The table lists the volume per atom, formation energy and density of 10 crystals of space group P3m1 that contain nitrogen, which we calculate with r2SCAN in VASP. Unlike the other columns, the mean atomic mass follows directly from the formula.

\begin{tabular}{lrrrr}
\hline
crystal & volume per atom (Å³) & formation energy (eV/atom) & mean atomic mass (u) & density (g/cm³) \\
\hline
HfNbCN & 11.411 & -1.2591 & 74.4 & 10.820 \\
Ta3Nb5N8 & 10.845 & -1.3714 & 70.0 & 10.713 \\
NbMoN2 & 10.424 & -0.8973 & 54.2 & 8.637 \\
Zr2CN & 12.599 & -1.5734 & 52.1 & 6.869 \\
TiCoN2 & 9.758 & -0.8352 & 33.7 & 5.735 \\
Ga3PN2 & 14.107 & -0.3658 & 44.7 & 5.261 \\
Sc3Ga5N8 & 12.592 & -1.0703 & 37.2 & 4.908 \\
Al2InAsN2 & 15.844 & -0.4886 & 45.3 & 4.746 \\
GaAlN2 & 10.916 & -1.1773 & 31.2 & 4.743 \\
Al6AsPN4 & 13.509 & -0.9918 & 27.0 & 3.317 \\
\hline
\end{tabular}

In most cases, a higher density goes with a higher mean atomic mass. The tendency does not hold for TiCoN2 and Al2InAsN2. Although TiCoN2 has the higher density of the two, 5.735 g/cm³ against 4.746 g/cm³, its mean atomic mass of 33.7 u is lower than the 45.3 u of Al2InAsN2. The volume per atom of Al2InAsN2 is 15.844 Å³, while that of TiCoN2 is 9.758 Å³. This difference outweighs the heavier atoms of Al2InAsN2 and makes it the less dense crystal.